Values of density, effective electron mass and formation energy for 8 crystals of 5 elements are given below. They were calculated with the unnamed plane-wave code at the HSE06+D3(BJ) level.

<table>
<tr><th>crystal</th><th>structure</th><th>density (g/cm³)</th><th>electron mass (mₑ)</th><th>formation energy (eV/atom)</th></tr>
<tr><td>TeH2C6S2I2</td><td>P-1</td><td>3.47</td><td>0.619</td><td>0.25</td></tr>
<tr><td>HgH4C3NF2</td><td>P-1</td><td>4.42</td><td>1.154</td><td>-0.47</td></tr>
<tr><td>HgH4C3Br2N</td><td>P-1</td><td>4.12</td><td>1.280</td><td>-0.27</td></tr>
<tr><td>HgH4C3NCl2</td><td>P-1</td><td>3.54</td><td>1.811</td><td>-0.29</td></tr>
<tr><td>ZnH10C10N2F4</td><td>P2_1/c</td><td>1.88</td><td>2.602</td><td>-0.52</td></tr>
<tr><td>PH2SeC8F3</td><td>P-1</td><td>2.30</td><td>3.384</td><td>-0.25</td></tr>
<tr><td>PH2C8OF3</td><td>P-1</td><td>1.84</td><td>3.447</td><td>-0.37</td></tr>
<tr><td>ZnH10C10Br4N2</td><td>P2_1/c</td><td>2.47</td><td>4.079</td><td>-0.28</td></tr>
</table>

Where the effective electron mass is larger, the density is mostly lower. An exception: HgH4C3Br2N has a larger effective electron mass than TeH2C6S2I2 (1.280 mₑ against 0.619 mₑ), yet its density of 4.12 g/cm³ is higher than the 3.47 g/cm³ of TeH2C6S2I2.

The highest density is found for HgH4C3NF2, with 4.42 g/cm³. The lowest is found for PH2C8OF3, with 1.84 g/cm³. Mean density: 4.03 g/cm³ for the 3 crystals that contain mercury, 2.39 g/cm³ for the rest.